Calculated values of band gap, effective electron mass and mean nearest-neighbour distance across crystals that contain chlorine

We report the band gap, effective electron mass and mean nearest-neighbour distance of 15 crystals that contain chlorine. Every value results from a calculation with rev-vdW-DF2 in VASP 6.6.1. The results do not establish that every crystal here can be made, and some are known only from calculations.

| crystal | band gap (eV) | electron mass (mₑ) | mean nearest-neighbour distance (Å) |
|---|---|---|---|
| CoIrCl6 (C2) | 0.761 | 2.33 | 2.269 |
| SrGeCl4 (P4/nmm) | 3.035 | 0.56 | 2.674 |
| GaInAsCl (R3m) | 0.904 | 0.54 | 2.616 |
| LiCl (I4/mmm) | 5.491 | 0.54 | 2.467 |
| AlInAsCl (R3m) | 1.160 | 0.50 | 2.607 |
| HCl (Cmc2_1) | 5.630 | 0.46 | 1.317 |
| Li2ICl (Amm2) | 3.389 | 0.42 | 2.554 |
| GeICl (Pnma) | 2.431 | 0.42 | 2.549 |
| YbGePCl (R3m) | 1.139 | 0.39 | 2.608 |
| MgCl2 (R-3m) | 5.406 | 0.37 | 2.506 |
| CuBiSeCl2 (Cmcm) | 0.722 | 0.36 | 2.634 |
| Bi4Se3SCl4 (Pm) | 1.627 | 0.35 | 2.818 |
| Na2ICl (Amm2) | 2.987 | 0.35 | 2.828 |
| BiSeCl (Pnma) | 1.577 | 0.35 | 2.847 |
| In2ICl (Amm2) | 1.023 | 0.25 | 3.017 |

A larger effective electron mass mostly goes with a smaller mean nearest-neighbour distance in this set. Compared with MgCl2, SrGeCl4 has a larger effective electron mass (0.56 mₑ against 0.37 mₑ), yet a larger mean nearest-neighbour distance (2.674 Å against 2.506 Å), contrary to the trend. With 3.017 Å, In2ICl reaches the largest mean nearest-neighbour distance of the set. HCl marks the other end with 1.317 Å.